Below are 8 crystals that contain indium. Their basal-plane Drude plasma energy, density of states near the Fermi level and formation energy were calculated with PBE. The program was VASP.

\begin{tabular}{lrrr}
\hline
crystal & basal-plane Drude plasma energy (eV) & DOS within 0.2 eV of the Fermi level (states/eV per atom) & formation energy (eV/atom) \\
\hline
In2Ag (R-3m) & 9.031 & 0.40 & 0.054 \\
In3Ag (P-6m2) & 8.036 & 0.43 & 0.027 \\
InAg2Au (P3m1) & 6.761 & 0.24 & 0.009 \\
In3NiCu (P3m1) & 5.791 & 0.27 & -0.067 \\
InCo2Cu (P3m1) & 5.629 & 0.85 & 0.371 \\
TaInO2 (P-6m2) & 5.426 & 0.35 & -1.836 \\
TaInS2 (P-6m2) & 4.055 & 0.37 & -0.871 \\
TaInSe2 (P-6m2) & 3.796 & 0.43 & -0.644 \\
\hline
\end{tabular}

As a rule, a higher basal-plane Drude plasma energy goes with a higher formation energy in this table. Not every pair follows the trend. For In3Ag, the basal-plane Drude plasma energy is 8.036 eV and the formation energy is 0.027 eV/atom. For InCo2Cu, they are 5.629 eV and 0.371 eV/atom. So In3Ag has the higher basal-plane Drude plasma energy but the lower formation energy. No crystal in the table has a basal-plane Drude plasma energy above that of In2Ag, which is 9.031 eV. No crystal has one below that of TaInSe2, which is 3.796 eV.